## The change in volume per atom, distance to the site's neighbours and substitution energy of point defects in crystals that contain oxygen

The table below lists the change in volume per atom, distance to the site's neighbours and substitution energy of 8 point defects in crystals that contain oxygen, all calculated with r2SCAN+D3(BJ)-ATM in the unnamed code.

| crystal | crystal structure | defect | change in volume (%) | mean distance to neighbours (Å) | substitution energy (eV) |
|---|---|---|---|---|---|
| CaO | rock salt | Br-doped, cell of 32 atoms | 4.802 | 2.65 | 6.07 |
| La2O3 | P-3m1 | Br-doped, cell of 45 atoms | 3.806 | 2.83 | 6.23 |
| Sr2Cu3O5 | Cmmm | S-doped, cell of 40 atoms | 2.721 | 2.09 | 2.28 |
| La2CuO4 | I4/mmm | Te-doped, cell of 35 atoms | 2.437 | 2.17 | 0.21 |
| Mg2ZnCdO4 | P4/mmm | N-doped, cell of 32 atoms | −0.258 | 2.17 | 4.77 |
| BaSrZr2O6 | I-42m | Nb-doped, cell of 40 atoms | −0.688 | 2.04 | 2.99 |
| Sr3V2O8 | R-3m | In-doped, cell of 26 atoms | −1.155 | 2.69 | 5.93 |
| CaWO4 | I4_1/a | Mg-doped, cell of 24 atoms | −4.102 | 2.33 | 2.30 |

In general, the substitution energy is higher where the distance to the site's neighbours is larger, with some exceptions. A case that does not fit is that of Te-doped La2CuO4 and Nb-doped BaSrZr2O6. The distance to the site's neighbours is 2.17 Å for Te-doped La2CuO4 and 2.04 Å for Nb-doped BaSrZr2O6, and the substitution energy is 0.21 eV and 2.99 eV, so the crystal with the larger distance to the site's neighbours here has the lower substitution energy.

The defects are neutral, and their energies refer to atoms exchanged with the pure elements.